For 10 crystals that contain tellurium we tabulate the band gaps. These are computed results, obtained with MS2 using GPAW. We take the structures as relaxed with PBE+D3(BJ), a separate method from the one behind the tabulated values. Unlike the other columns, the mean atomic mass is fixed by the formula and was not computed.

\begin{tabular}{lrrr}
\hline
crystal & structure & mean atomic mass (u) & band gap (eV) \\
\hline
Mo2TeS3 & P3m1 & 69 & 0.24 \\
Ga4TeSe3 & P3m1 & 80 & 0.83 \\
Mo2TeSe2S & P3m1 & 85 & 0.44 \\
ZrSnTeSe3 & P2\_1/m & 96 & 0.00 \\
GaTe & P6\_3/mmc & 99 & 0.20 \\
WMoTe2S2 & P3m1 & 100 & 0.45 \\
TaReTe2S2 & P-6m2 & 114 & 0.00 \\
Re2Te2SeS & P3m1 & 123 & 0.00 \\
TaVTe4 & P2/m & 124 & 0.00 \\
HfTeSe & P3m1 & 128 & 0.00 \\
\hline
\end{tabular}

There is a tendency, rather than a strict rule, for a higher mean atomic mass to accompany a smaller band gap. The trend does not hold for WMoTe2S2 and Mo2TeS3. Although the mean atomic mass of WMoTe2S2 is higher (100 u against 69 u), its band gap of 0.45 eV is larger than the 0.24 eV of Mo2TeS3.